# Point defects in crystals that contain zinc: maximum gap near the Fermi level and defect formation energy

This table holds calculated maximum gap near the Fermi level and defect formation energy for 6 point defects in crystals that contain zinc. The method is PBE, the program Quantum ESPRESSO.

| crystal | crystal structure | defect | max. gap near the Fermi level (eV) | defect formation energy (eV) |
|---|---|---|---|---|
| MgZnO2 | Amm2 | O vacancy (site 1 of 6), cell of 23 atoms | 1.481 | 4.8 |
| ZnTe | wurtzite | Zn interstitial, cell of 37 atoms | 0.200 | 1.7 |
| Mg2ZnO3 | C2/m | Mg vacancy (site 1 of 3), cell of 35 atoms | 3.101 | 7.2 |
| Zn5Se4S | R3m | Zn interstitial, cell of 31 atoms | 0.709 | 2.6 |
| Mg7ZnO8 | C2/m | O vacancy (site 4 of 4), cell of 31 atoms | 2.557 | 5.8 |
| Zn2SeS | P-4m2 | Se vacancy, −1% biaxial strain in the (001) plane, cell of 31 atoms | 1.710 | 3.2 |

Maximum gap near the Fermi level and defect formation energy tend to rise together, with a larger maximum gap near the Fermi level mostly paired with a higher defect formation energy. The Se vacancy in Zn2SeS and the O vacancy in MgZnO2 run against this: the Se vacancy in Zn2SeS has the larger maximum gap near the Fermi level (1.710 eV against 1.481 eV), yet its defect formation energy is lower (3.2 eV against 4.8 eV). Each defect is neutral, and its energy counts atoms as exchanged with the pure elements.